Using r2SCAN in VASP, we calculated the defect formation energy and density of states near the Fermi level of 17 point defects in crystals that contain tungsten, and the results are listed below.

\begin{tabular}{lrrrr}
\hline
crystal & crystal structure & defect & defect formation energy (eV) & DOS within 0.4 eV of the Fermi level (states/eV per atom) \\
\hline
TiIr2WO8 & Immm & O vacancy (next to 2 Ir and 1 W), cell of 23 atoms & 4.17 & 0.259 \\
VWSi2Ge2 & Amm2 & Si-on-W antisite, cell of 36 atoms & 3.90 & 0.288 \\
TiW2B6 & R-3m & H interstitial, cell of 37 atoms & 2.48 & 0.352 \\
Nb2W2CN3 & Pm & H interstitial, cell of 25 atoms & 1.39 & 0.272 \\
NbAl6W & P4/mmm & Nb-on-Al antisite (next to 8 Al, 2 Nb and 2 W), cell of 32 atoms & 1.09 & 0.364 \\
Ti4Al2WC3 & R3m & Al-on-W antisite, cell of 40 atoms & 0.99 & 0.337 \\
Nb2WSi3C6 & P3m1 & C vacancy (site 5 of 6), cell of 47 atoms & 0.98 & 0.290 \\
TiNbAl12W2 & Pmmm & Al vacancy (site 1 of 6), cell of 31 atoms & 0.90 & 0.212 \\
Ti3WC4 & R-3m & C vacancy (next to 3 Ti and 3 W), cell of 31 atoms & 0.31 & 0.253 \\
W4MoN5 & P-6m2 & N vacancy (site 3 of 3), cell of 39 atoms & 0.18 & 0.466 \\
VW2N3 & Amm2 & N vacancy (next to 6 W), cell of 29 atoms & 0.17 & 0.370 \\
NbW4 & I4/mmm & Nb-on-W antisite (next to 4 Nb and 4 W), cell of 25 atoms & 0.16 & 0.399 \\
Nb2W2Mo & I4/mmm & Mo-on-Nb antisite, cell of 25 atoms & 0.12 & 0.478 \\
WMo & Imma & W-on-Mo antisite, cell of 36 atoms & 0.02 & 0.505 \\
Ta8W & I4/mmm & W-on-Ta antisite (14-fold site), cell of 27 atoms & -0.11 & 1.126 \\
W2Si3Ge & P2/m & Si-on-Ge antisite, cell of 24 atoms & -0.70 & 0.120 \\
IrWO4 & I4\_1md & Ir vacancy, cell of 23 atoms & -1.77 & 0.218 \\
\hline
\end{tabular}

No clear pattern connects defect formation energy with density of states near the Fermi level across the table. The table spans density of states near the Fermi level values from 0.120 states/eV per atom for the Si-on-Ge antisite in W2Si3Ge up to 1.126 states/eV per atom for the W-on-Ta antisite in Ta8W. Defects are treated as neutral, with energies taken relative to the pure elements as the source and sink of atoms.